Change in volume per atom, distance to the site's neighbours, maximum atomic spin moment and density of states near the Fermi level of point defects in crystals that contain cobalt

Listed below are 11 point defects in crystals that contain cobalt together with their change in volume per atom, distance to the site's neighbours, maximum atomic spin moment and density of states near the Fermi level. The values come from PBE calculations performed in VASP.

| crystal | crystal structure | defect | change in volume (%) | mean distance to neighbours (Å) | max. spin moment of an atom (μB) | DOS within 0.4 eV of the Fermi level (states/eV per atom) |
|---|---|---|---|---|---|---|
| CoNiO2 | R-3m | H-doped, cell of 28 atoms | −1.82 | 1.951 | 2.3 | 0.644 |
| AlFeCo2 | Heusler | Ni-doped, cell of 32 atoms | −0.18 | 2.465 | 2.7 | 0.479 |
| Co3Cu | P-6m2 | 8.33% Ni | 0.08 | 2.479 | 1.6 | 0.972 |
| BaCo2As2 | I4/mmm | 10% Zn | 1.57 | 2.479 | 0.6 | 0.798 |
| Co5Pd | P-6m2 | 5% Fe | 0.45 | 2.576 | 2.8 | 0.996 |
| Al4CoNi3 | Fmmm | 6.25% Cd | 1.92 | 2.620 | 0.7 | 0.522 |
| Al2CoNi | P2/m | 25% Cu | 0.87 | 2.636 | 0.7 | 0.705 |
| Co3NiSiGe | Pm | 16.7% Pd | 4.59 | 2.649 | 0.7 | 0.793 |
| Al2Co | P-3m1 | 25% Zn | 2.99 | 2.729 | 1.5 | 0.652 |
| Hf4Co7Ge6 | Im-3m | 25% Nb | −1.03 | 2.768 | 0.2 | 0.618 |
| TaCo2 | cubic Laves | 12.5% Mo | −0.58 | 2.795 | 0.4 | 1.492 |

In general, the maximum atomic spin moment falls as the distance to the site's neighbours rises, though not in every case. A case that does not fit is the comparison of Al2Co with 25% Zn (distance to the site's neighbours 2.729 Å, maximum atomic spin moment 1.5 μB) with BaCo2As2 with 10% Zn (distance to the site's neighbours 2.479 Å, maximum atomic spin moment 0.6 μB), where the larger distance to the site's neighbours is accompanied by a larger maximum atomic spin moment. Another exception concerns Co5Pd with 5% Fe and H-doped CoNiO2. Although the distance to the site's neighbours of Co5Pd with 5% Fe (2.576 Å) is larger than that of H-doped CoNiO2 (1.951 Å), the maximum atomic spin moment of Co5Pd with 5% Fe (2.8 μB) is larger than that of H-doped CoNiO2 (2.3 μB). The maximum atomic spin moment is largest for Co5Pd with 5% Fe and smallest for Hf4Co7Ge6 with 25% Nb, with values of 2.8 μB and 0.2 μB respectively.